## The mean nearest-neighbour distance and energy above the bulk of sheets that contain zirconium

For this report I calculated the mean nearest-neighbour distance and energy above the bulk of 16 sheets that contain zirconium, using SevenNet-l3i5+D3(BJ) in SevenNet, and the results are gathered in the table below.

| crystal | form | mean nearest-neighbour distance (Å) | energy above the bulk (J/m²) |
|---|---|---|---|
| Zr2BrN2Cl | 2 layers | 2.3743 | 0.3 |
| ZrNCl | single layer | 2.3475 | 0.3 |
| CeZrS2O2 | single layer | 2.3581 | 0.3 |
| ZrHfN2Cl2 | 2 layers | 2.3312 | 0.3 |
| ZrHf3N4Cl4 | single layer | 2.3188 | 0.3 |
| ZrHfSeS5 | single layer | 2.3793 | 0.3 |
| ZrSn3S8 | 2 layers | 2.5748 | 0.3 |
| ZrHf2S6 | single layer | 2.5438 | 0.4 |
| ZrHf3S8 | single layer | 2.5427 | 0.4 |
| ZrHfS4 | single layer | 2.5489 | 0.4 |
| Zr2Hf3S10 | 2 layers | 2.5453 | 0.4 |
| ZrS2 | 3 layers | 2.5665 | 0.4 |
| ZrHfSe2S2 | single layer | 2.5899 | 0.4 |
| ZrHfSe3S | 2 layers | 2.6117 | 0.4 |
| ZrSe2 | single layer | 2.7009 | 0.4 |
| ZrHf2Se6 | 3 layers | 2.6738 | 0.4 |

In most cases a larger mean nearest-neighbour distance goes with a higher energy above the bulk. ZrSn3S8 and ZrHf3S8 are a case where the tendency fails, since ZrSn3S8 has the larger mean nearest-neighbour distance (2.5748 Å compared with 2.5427 Å) but an energy above the bulk that is lower (0.3 J/m² compared with 0.4 J/m²). Although the mean nearest-neighbour distance of ZrSn3S8 (2.5748 Å) is very close to that of ZrS2 (2.5665 Å), the energy above the bulk is quite different: 0.3 J/m² against 0.4 J/m².